# Crystals of space group Cm that contain germanium: volume per atom, minimum optical phonon frequency and shear modulus

For 12 crystals of space group Cm that contain germanium, the table gives the volume per atom, minimum optical phonon frequency and shear modulus as calculated with MACE-MPA-0 in MACE.

```
crystal      volume per atom (Å³)  min. optical phonon at Γ (cm⁻¹)  shear modulus (GPa)
Cu2GeTe3                     28.0                            39.14                13.63
Si3Ge9Sn4                    25.5                            43.74                27.09
GeSn3C2                      20.0                            51.06                29.27
Ge7C                         20.2                            68.87                32.96
Si3Ge2Sn3C4                  16.7                            72.47                33.50
VFe5Ge2Sn2                   15.0                            70.05                43.68
Si7Ge5                       21.5                            78.44                44.38
Ti4SiGe3                     17.2                            98.81                46.51
Si11Ge                       20.8                           104.37                52.11
Nb3Si4Ge2C5                  12.7                            78.53                69.16
Ir4SiGe3                     16.0                            45.49                72.39
VW2Si5Ge                     13.5                           115.54               154.39
```

In most cases, a crystal with a higher minimum optical phonon frequency also has a higher shear modulus. Si3Ge2Sn3C4 and Ir4SiGe3 are an exception. With 72.47 cm⁻¹ against 45.49 cm⁻¹, Si3Ge2Sn3C4 has the higher minimum optical phonon frequency, yet its shear modulus of 33.50 GPa is lower than the 72.39 GPa of Ir4SiGe3.